Crystals that contain cadmium: shear modulus and elastic constant C11

For 9 crystals that contain cadmium we ran AM05 calculations in VASP 6.6.1. The table shows the resulting shear modulus and elastic constant C11.

```
crystal      structure  shear modulus (GPa)  C11 (GPa)
CdHg3Te4         P-43m                 14.5       50.0
CdSe       zinc blende                 16.2       61.8
CdS           wurtzite                 18.5       85.1
CdCu         CsCl type                 32.8      118.8
Cd2SeS           P-4m2                 17.5       83.2
Zn3CdTe4         P-43m                 20.6       62.5
Cd2PbSe2S        P-3m1                 27.1       97.6
CdTe       zinc blende                 14.4       50.5
CdS        zinc blende                 18.8       72.5
```

- If you compare pairs of crystals, the one with the higher shear modulus mostly also has the higher elastic constant C11.
- An example that breaks the pattern: Zn3CdTe4 (shear modulus 20.6 GPa, elastic constant C11 62.5 GPa) and CdS (wurtzite) (shear modulus 18.5 GPa, elastic constant C11 85.1 GPa). Although the shear modulus of Zn3CdTe4 is higher, its elastic constant C11 is lower.
- Here is a clean group trend in shear modulus, decreasing at every step: CdS (zinc blende) 18.8 GPa, CdSe 16.2 GPa, CdTe 14.4 GPa.